# Calculated maximum atomic spin moment, density of states near the Fermi level and degree of spin polarisation near the Fermi level of crystals that contain selenium

The maximum atomic spin moment, density of states near the Fermi level and degree of spin polarisation near the Fermi level of 6 crystals that contain selenium were calculated with AM05. The program was VASP 6.6.1. The results are in the table. The crystal structures were relaxed beforehand with PBEsol.

| crystal | structure | max. spin moment of an atom (μB) | DOS within 0.2 eV of the Fermi level (states/eV per atom) | degree of spin polarisation (%) |
|---|---|---|---|---|
| Ba2NiMoSe6 | Fm-3m | 0.515 | 0.87 | 15.8 |
| Ba2SrRuSe6 | R-3 | 1.083 | 0.87 | 13.8 |
| Mn4TeSeS2 | P-6m2 | 3.574 | 0.82 | 4.8 |
| NaTiSe2 | R-3m | 0.323 | 0.61 | 18.0 |
| Ba2CuMoSe6 | I4/m | 1.085 | 0.47 | 81.0 |
| VCuSeS | Pmm2 | 1.885 | 0.44 | 99.9 |

Of all the crystals, VCuSeS has the highest degree of spin polarisation near the Fermi level. It is 99.9 %. At the other end stands Mn4TeSeS2, with 4.8 %. There is a trend. A higher degree of spin polarisation near the Fermi level tends to go with a lower density of states near the Fermi level. Ba2NiMoSe6 has a higher degree of spin polarisation near the Fermi level than Mn4TeSeS2 (15.8 % against 4.8 %). Yet its density of states near the Fermi level is higher: 0.87 states/eV per atom against 0.82 states/eV per atom.